# Computed density and volume per atom of crystals that contain titanium

Here we have 14 crystals that contain titanium, and the table gives their density and volume per atom as we calculate them with AM05 in VASP. One column is not a calculated result: the mean atomic mass, which we read off the formula.

\begin{tabular}{lrrr}
\hline
crystal & density (g/cm³) & volume per atom (Å³) & mean atomic mass (u) \\
\hline
HfTiSi2O8 (Cmmm) & 5.91 & 9.612 & 34.2 \\
Hf2TiO6 (P-3m1) & 9.17 & 10.078 & 55.6 \\
Ti4CN3 (Cmmm) & 5.41 & 9.417 & 30.7 \\
TiIn2MoO6 (P4/mmm) & 6.45 & 12.093 & 46.9 \\
TiTaN2 (P4/mmm) & 10.75 & 9.919 & 64.2 \\
TiRu2W (P4/mmm) & 12.64 & 14.245 & 108.5 \\
Zr3TiO8 (Pm-3m) & 5.96 & 10.440 & 37.5 \\
TiCd2GeO6 (R3) & 6.26 & 11.714 & 44.1 \\
Sr2TiSnO6 (P4/mmm) & 5.71 & 12.724 & 43.8 \\
SrSc2TiO6 (R32) & 4.25 & 12.568 & 32.1 \\
CaTi2PbO6 (I-42m) & 6.27 & 11.633 & 43.9 \\
TiAl2CoNi2 (Amm2) & 6.38 & 12.072 & 46.4 \\
TiPd (Pmma) & 8.51 & 15.053 & 77.1 \\
Ba2TiSnO6 (P4/mmm) & 6.62 & 13.470 & 53.7 \\
\hline
\end{tabular}

TiRu2W has the highest density in the table, 12.64 g/cm³, and SrSc2TiO6 has the lowest, 4.25 g/cm³. When the mean atomic mass goes up, the density mostly goes up with it.

Take TiCd2GeO6 and CaTi2PbO6. The mean atomic mass of TiCd2GeO6 is higher, 44.1 u against 43.9 u, but its density, 6.26 g/cm³, is lower than that of CaTi2PbO6, 6.27 g/cm³. Among these crystals, 9 contain oxygen. Their density averages 6.29 g/cm³, compared with 8.74 g/cm³ for the others.